For 6 crystals of space group I4_1/amd, the table gives the lattice parameter c and volume per atom as calculated with PBEsol+U in SIESTA. Mean atomic masses are obtained from the formulas alone and are not results of the calculations.

| crystal | mean atomic mass (u) | c (Å) | volume per atom (Å³) |
|---|---|---|---|
| TiO2 | 26.62 | 9.58 | 11.629 |
| CaCu2O2 | 39.83 | 9.59 | 12.778 |
| ZrO2 | 41.07 | 10.67 | 14.269 |
| SrCu2O2 | 49.34 | 9.86 | 14.383 |
| Cu2PbO2 | 73.26 | 10.08 | 14.620 |
| BaCu2O2 | 59.28 | 10.08 | 16.211 |

The crystals with a higher mean atomic mass mostly also have a larger volume per atom. Cu2PbO2 runs against this tendency: its mean atomic mass is higher than that of BaCu2O2 (73.26 u vs. 59.28 u), but its volume per atom is smaller (14.620 Å³ vs. 16.211 Å³). The volume per atom is largest for BaCu2O2 (16.211 Å³) and smallest for TiO2 (11.629 Å³). For CaCu2O2 12.778 Å³, SrCu2O2 14.383 Å³, BaCu2O2 16.211 Å³, where only one element changes down a group, each step increases the volume per atom.